**Formation energy, band gap, maximum zone-centre phonon frequency without LO shift and density for a set of crystals that contain tellurium**

Using the unnamed code with PBEsol, the formation energy, band gap, maximum zone-centre phonon frequency without LO shift and density were calculated for 10 crystals that contain tellurium, and the table below gives the values.

```
crystal,formation energy (eV/atom),band gap (eV),"max. phonon at Γ, no LO shift (cm⁻¹)",density (g/cm³)
RbTlTe (Pnma),-0.6148,1.137,107.32,5.67
GeSb2Te4 (I-4m2),-0.0060,0.000,110.23,6.38
ZnCdTe2 (Pmc2_1),-0.3799,0.872,179.25,5.82
Hg5TeSeS3 (R3m),-0.1648,0.000,267.70,7.81
Zn2HgTe3 (P6_3mc),-0.2873,0.261,194.61,6.58
Mg2Cd2TeS3 (R3m),-0.9174,0.273,357.98,4.01
SrNiTeO (Cmcm),-1.1493,0.000,513.78,5.83
ZnCu2GeTe2Se2 (P1),-0.2293,0.000,236.01,5.90
GaAuTeSe (I2_12_12_1),-0.2182,0.000,212.78,7.33
Zn3Te2Se (Imm2),-0.4776,1.031,213.69,5.65
```

Where the band gap is larger, the density is mostly lower. Zn2HgTe3 and SrNiTeO run against this tendency: the band gap of Zn2HgTe3 is larger (0.261 eV against 0.000 eV), yet its density is higher (6.58 g/cm³ against 5.83 g/cm³). Compared with measurement, band gaps from PBEsol are usually too small.